For 10 crystals that contain nickel, mean nearest-neighbour distance and density were computed at the MACE-MPA-0 level with MACE 0.3.16, as listed below. The column of mean atomic mass was taken from the formulas, not computed.

| crystal | mean nearest-neighbour distance (Å) | mean atomic mass (u) | density (g/cm³) |
|---|---|---|---|
| Mn2Fe3Ni3Pt4 (Amm2) | 2.62 | 102.8 | 12.751 |
| Co2NiIr (P4/mmm) | 2.54 | 92.2 | 12.675 |
| NiPd (P4mm) | 2.56 | 82.6 | 10.339 |
| Fe2Co2NiPt (P4/mmm) | 2.46 | 80.6 | 10.949 |
| InNi3N (Pm-3m) | 2.10 | 61.0 | 8.658 |
| CoNi3 (Cu3Au type) | 2.49 | 58.8 | 8.906 |
| Fe7Ni2 (P-31m) | 2.53 | 56.5 | 8.016 |
| Co3NiSi8 (R-3m) | 2.31 | 38.3 | 4.878 |
| Al2Ni (P-3m1) | 2.46 | 37.6 | 4.510 |
| MnNiO2 (Fd-3m) | 2.18 | 36.4 | 5.661 |

Mn2Fe3Ni3Pt4 has the largest mean nearest-neighbour distance in the table, 2.62 Å, and InNi3N the smallest, 2.10 Å. A higher mean atomic mass tends to go with a larger mean nearest-neighbour distance in this set. Counterexample: InNi3N, mean atomic mass 61.0 u, mean nearest-neighbour distance 2.10 Å, against Al2Ni, mean atomic mass 37.6 u, mean nearest-neighbour distance 2.46 Å. The mean atomic mass is higher for InNi3N, the mean nearest-neighbour distance smaller.